The table lists elastic constant C33, bulk modulus and maximum zone-centre phonon frequency without LO shift for 12 crystals that contain titanium. All values are calculated with MACE-MPA-0 in MACE 0.3.16.

| crystal | structure | C33 (GPa) | bulk modulus (GPa) | max. phonon at Γ, no LO shift (cm⁻¹) |
|---|---|---|---|---|
| TiAlAgTe4 | I-4 | 35.3 | 15.9 | 249.7 |
| TiTaCo9Mo | P4mm | 310.5 | 215.4 | 269.9 |
| K2TiSb2S6 | P-3 | 43.5 | 31.4 | 298.8 |
| Ti5Ru3 | P4/mmm | 349.0 | 189.2 | 313.0 |
| Ti2MnAl2FeNi2 | P-4m2 | 223.0 | 148.1 | 322.2 |
| Ti5Al6Rh | P4/mmm | 168.4 | 130.2 | 327.4 |
| Zr2Ti2SiGe | P4mm | 278.1 | 117.5 | 341.3 |
| PrTiSO2 | P4/mmm | 205.0 | 143.1 | 373.7 |
| TiAl3Co3W | R-3m | 312.3 | 159.9 | 394.0 |
| Ti3Mo2N5 | I4/mmm | 424.5 | 294.6 | 502.6 |
| TiInO3 | R3c | 183.1 | 156.5 | 578.8 |
| TiO2 | P3_221 | 58.4 | 34.3 | 922.1 |

Maximum zone-centre phonon frequency without LO shift shows no clear dependence on bulk modulus among these crystals.